The table below lists the formation energy, volume per atom and density of 8 crystals of space group P-6 that contain nitrogen, calculated with PBE in CP2K 2026.2. The mean atomic mass given in the table is not a calculated quantity. It follows directly from the chemical formula.

```
crystal   mean atomic mass (u)  formation energy (eV/atom)  volume per atom (Å³)  density (g/cm³)
Ti3Sn3N8                  43.7                      -0.447                 15.74             4.61
Ge3Sn3N8                  49.0                       0.271                 14.88             5.47
Hf3Sn3N8                  71.7                      -0.595                 17.17             6.93
TaNbCN                    75.0                      -0.764                 11.92            10.45
Zr3Sn3N8                  53.0                      -0.499                 17.58             5.00
ZrWN2                     75.8                      -1.095                 11.78            10.68
TaVN2                     65.0                      -1.143                 10.39            10.39
ZrTaN2                    75.0                      -1.439                 12.48             9.99
```

The largest volume per atom in the table belongs to Zr3Sn3N8, with 17.58 Å³. At the other end of the range lies TaVN2, with 10.39 Å³. Crystals with a larger volume per atom tend to have a lower density, although the trend is not without exceptions. An exception is Hf3Sn3N8. Its volume per atom (17.17 Å³) is larger than that of Ti3Sn3N8 (15.74 Å³), yet its density, 6.93 g/cm³, is higher than the 4.61 g/cm³ of Ti3Sn3N8. The larger volume per atom of Hf3Sn3N8 is outweighed by the mass of its atoms, which average 71.7 u against 43.7 u for Ti3Sn3N8. For this reason Hf3Sn3N8 is the denser crystal.